## Density and volume per atom of crystals that contain zinc

Below, 6 crystals that contain zinc are compared by their density and volume per atom. Every entry is a calculated result, obtained with PET-OMAD-S in UPET.

| crystal | structure | density (g/cm³) | volume per atom (Å³) |
|---|---|---|---|
| ZnCd2HgSe2S2 | Aem2 | 5.924 | 25.0 |
| SrZn2SbP | P3m1 | 5.356 | 23.0 |
| ZnInPS | R3m | 4.469 | 22.6 |
| Zn2Si2As3P | C2 | 4.446 | 20.7 |
| Zn2GaCuS4 | I-42m | 4.348 | 18.7 |
| ZnP2 | I4_122 | 3.921 | 18.0 |

The volume per atom ranges from 18.0 Å³ for ZnP2 to 25.0 Å³ for ZnCd2HgSe2S2. There is no exception: the sequence by density matches the sequence by volume per atom entry for entry.

The calculations leave open whether all of these crystals can be made. Some exist only on paper.